This brief collects calculated values of electron affinity and ionisation energy for 18 films that contain lead. All calculations were done with PBE in VASP.

| crystal | crystal structure | film | electron affinity (eV) | ionisation energy (eV) |
|---|---|---|---|---|
| BaAu2PbO4(010) | C2/m | 7.6 Å | 4.60 | 4.805 |
| SnPbTe2(11-20) | R-3m | 9.2 Å | 3.88 | 4.622 |
| Cs2PbCl6(110) | Fm-3m | 7.7 Å | 5.70 | 7.292 |
| SnPbTeS(100) | Pmmn | 8.7 Å | 3.70 | 4.149 |
| Sr3Ca2PbCl12(11-20) | – | 8 Å, Ca at the surface | 2.14 | 6.119 |
| CdPbTe2(10-10) | R-3m | 3.9 Å | 4.11 | 4.212 |
| PbS(10-10) | P6_3mc | 10.7 Å | 4.12 | 4.962 |
| PbSe(110) | rock salt | 15.4 Å | 4.23 | 4.500 |
| SrPbF4(11-20) | R-3m | 8.4 Å | 1.43 | 6.355 |
| SnPbO2(110) | Imma | 5.9 Å | 3.21 | 4.431 |
| Ba2PbO4(001) | I4/mmm | 20.1 Å | 2.79 | 3.983 |
| SnPbTe3(11-20) | R3m | 8.7 Å | 4.17 | 4.275 |
| Pb6SeS5(010) | C2/m | 19.2 Å | 4.06 | 4.342 |
| PbSbAsO6(11-20) | P312 | 5.2 Å | 4.00 | 6.711 |
| PbSnS2(10-10) | R-3m | 3.6 Å | 3.84 | 4.333 |
| Ge2PbTe3(11-20) | – | 13 Å, Pb at the surface | 3.65 | 4.154 |
| MgPbTeSe(11-20) | R3m | 8.5 Å | 3.48 | 5.077 |
| Pb3Te2S(10-10) | P-3m1 | 3.9 Å | 4.09 | 4.116 |

The electron affinity ranges from 1.43 eV for SrPbF4(11-20) to 5.70 eV for Cs2PbCl6(110). No clear trend links the ionisation energy to the electron affinity in the data shown.